For 17 films with (010) faces that contain oxygen, the following table gives the band gap, ionisation energy, mean nearest-neighbour distance and surface energy as calculated with PBEsol in the unnamed plane-wave code.

| crystal | crystal structure | film | band gap (eV) | ionisation energy (eV) | mean nearest-neighbour distance (Å) | surface energy (J/m²) |
|---|---|---|---|---|---|---|
| Cs2CuAuO2(010) | C2/m | 11.6 Å | 0.901 | 2.38 | 2.1990 | 0.214 |
| CaO2(010) | C2/c | 5.3 Å | 1.753 | 3.09 | 1.7385 | 1.375 |
| MgZnO2(010) | C2/m | 7.5 Å | 0.850 | 4.80 | 2.0344 | 1.942 |
| ZrTiPb2O6(010) | Amm2 | 4.0 Å | 1.354 | 5.00 | 1.9788 | 1.102 |
| Li3Al2GaO6(010) | C2/m | 4.3 Å | 2.434 | 5.45 | 1.8603 | 2.250 |
| SrW2O6(010) | C2/m | 8.8 Å | 1.552 | 5.89 | 1.9179 | 0.989 |
| TaNbO5(010) | P2_1/m | 7.7 Å | 2.437 | 6.48 | 1.8627 | 0.687 |
| NbVO5(010) | Cm | 5.5 Å | 1.752 | 6.54 | 1.7379 | 0.538 |
| KClO3(010) | P2_1/m | 14.0 Å | 5.095 | 6.68 | 1.7447 | 0.182 |
| VTlO3(010) | Pbcm | 21.9 Å | 2.658 | 6.94 | 1.8951 | 0.227 |
| HfO2(010) | Pnma | 8.2 Å | 3.765 | 7.06 | 2.0737 | 1.479 |
| NiWO4(010) | P2/c | 11.2 Å | 0.330 | 7.15 | 1.8421 | 1.142 |
| ScTaO4(010) | P2/c | 5.7 Å | 4.101 | 7.26 | 1.9124 | 0.915 |
| Al2SiGeO7(010) | Cm | 7.8 Å | 2.888 | 7.41 | 1.7208 | 1.675 |
| NbGaO4(010) | P2/c | 16.7 Å | 2.887 | 7.43 | 1.8994 | 1.171 |
| TaAlO4(010) | Pbcn | 5.6 Å | 4.469 | 7.54 | 1.8010 | 0.941 |
| SiO2(010) | Pna2_1 | 10.6 Å | 3.760 | 8.02 | 1.5951 | 2.018 |

The band gap is largest for KClO3(010), at 5.095 eV, and smallest for NiWO4(010), at 0.330 eV. Where the ionisation energy is higher, the band gap is mostly larger too. NiWO4(010) and Li3Al2GaO6(010) go against this tendency: NiWO4(010) has the higher ionisation energy (7.15 eV against 5.45 eV), yet its band gap is smaller (0.330 eV against 2.434 eV). NiWO4(010) and ScTaO4(010) have nearly the same ionisation energy, 7.15 eV and 7.26 eV, but their band gap differs clearly: 0.330 eV against 4.101 eV.